For 11 films that contain magnesium, the mean nearest-neighbour distance, band gap and ionisation energy were calculated with r2SCAN using GPAW, and the results are collected in the table below.

| crystal | crystal structure | film | mean nearest-neighbour distance (Å) | band gap (eV) | ionisation energy (eV) |
|---|---|---|---|---|---|
| Mg2Ge(111) | antifluorite | 7.4 Å | 2.723 | 1.0 | 3.419 |
| MgTe(10-10) | wurtzite | 4.0 Å | 2.718 | 3.5 | 6.088 |
| Mg2Si(111) | antifluorite | 7.3 Å | 2.706 | 1.0 | 3.461 |
| MgPbTeSe(11-20) | R3m | 4.3 Å | 2.682 | 2.3 | 5.397 |
| MgSe(001) | rock salt | 8.2 Å | 2.679 | 2.5 | 5.612 |
| LiMgAs(110) | half-Heusler | 11.0 Å | 2.623 | 1.9 | 4.755 |
| MgSnAs2(110) | I-42d | 8.6 Å | 2.574 | 1.1 | 5.399 |
| MgS(001) | rock salt | 12.9 Å | 2.564 | 3.4 | 5.747 |
| MgCdSeS(11-20) | P3m1 | 6.3 Å | 2.456 | 2.9 | 6.379 |
| MgO(001) | rock salt | 6.3 Å | 2.096 | 4.2 | 5.448 |
| MgC2(001) | I4/mmm | 16.9 Å | 1.567 | 2.3 | 6.966 |

The band gap and the ionisation energy tend to increase together: crystals with a larger band gap mostly show a higher ionisation energy. The tendency does not hold for MgO(001) and MgC2(001). The band gap is 4.2 eV for MgO(001) and 2.3 eV for MgC2(001), but the ionisation energy of MgO(001), 5.448 eV, is lower than the 6.966 eV of MgC2(001). Among these crystals, the ionisation energy is highest for MgC2(001) (6.966 eV) and lowest for Mg2Ge(111) (3.419 eV).